We consider 9 crystals that contain phosphorus. Their minimum direct gap, formation energy and volume per atom were computed in SIESTA at the LDA level and are listed below.

```
crystal     structure  minimum direct gap (eV)  formation energy (eV/atom)  volume per atom (Å³)
AlGa3As2P2         Cm                     1.28                       -0.41                 21.27
AlGaInP3         Imm2                     1.49                       -0.39                 21.65
LiIn3P2Te2      P-4m2                     0.76                       -0.38                 27.81
Ga4As3P            Cm                     0.79                       -0.33                 21.72
AlIn4As3P2        R3m                     0.27                       -0.26                 25.53
Al3Ga3P5N        Pmm2                     1.11                       -0.47                 18.38
Al2GaAs2P        P3m1                     1.44                       -0.47                 21.78
Al4GaP5          Imm2                     1.45                       -0.57                 20.13
SiP2O7         P6_3/m                     6.32                       -2.61                 11.15
```

Of all entries, LiIn3P2Te2 has the largest volume per atom (27.81 Å³). At the other end stands SiP2O7, with 11.15 Å³. A trend is visible. Crystals with a larger volume per atom mostly show a higher formation energy. Al2GaAs2P is an exception. Its volume per atom is larger than that of AlGaInP3 (21.78 Å³ against 21.65 Å³). Yet its formation energy, -0.47 eV/atom, is lower than that of AlGaInP3, -0.39 eV/atom. The mean volume per atom is 25.00 Å³ among the 3 crystals that contain indium. It is 19.07 Å³ among all other entries.